# Results for crystals of space group P-3m1: maximum zone-centre phonon frequency without LO shift, mean nearest-neighbour distance and lattice thermal conductivity at 300 K

This page collects calculated maximum zone-centre phonon frequency without LO shift, mean nearest-neighbour distance and lattice thermal conductivity at 300 K for 7 crystals of space group P-3m1. The calculations used PET-MAD-S 1.6 as implemented in UPET.

| crystal | max. phonon at Γ, no LO shift (cm⁻¹) | mean nearest-neighbour distance (Å) | lattice thermal conductivity at 300 K (W/(m K)) |
|---|---|---|---|
| Ba3SeS2 | 232.55 | 3.23 | 4 |
| GaInAg2O4 | 656.64 | 2.08 | 11 |
| Ba3ZrSn2O9 | 776.74 | 2.24 | 8 |
| Sr3SeS2 | 263.07 | 3.05 | 6 |
| CaZn2N2 | 467.05 | 2.17 | 10 |
| Mg3Sb2 | 249.87 | 2.88 | 1 |
| SrZn2P2 | 298.78 | 2.58 | 9 |

There is a general tendency for the maximum zone-centre phonon frequency without LO shift to be lower in crystals where the mean nearest-neighbour distance is larger. An exception appears with Ba3ZrSn2O9, whose mean nearest-neighbour distance of 2.24 Å exceeds that of GaInAg2O4 (2.08 Å). Its maximum zone-centre phonon frequency without LO shift, 776.74 cm⁻¹, is nevertheless higher than that of GaInAg2O4, 656.64 cm⁻¹. The highest maximum zone-centre phonon frequency without LO shift in the table belongs to Ba3ZrSn2O9 (776.74 cm⁻¹), the lowest to Ba3SeS2 (232.55 cm⁻¹).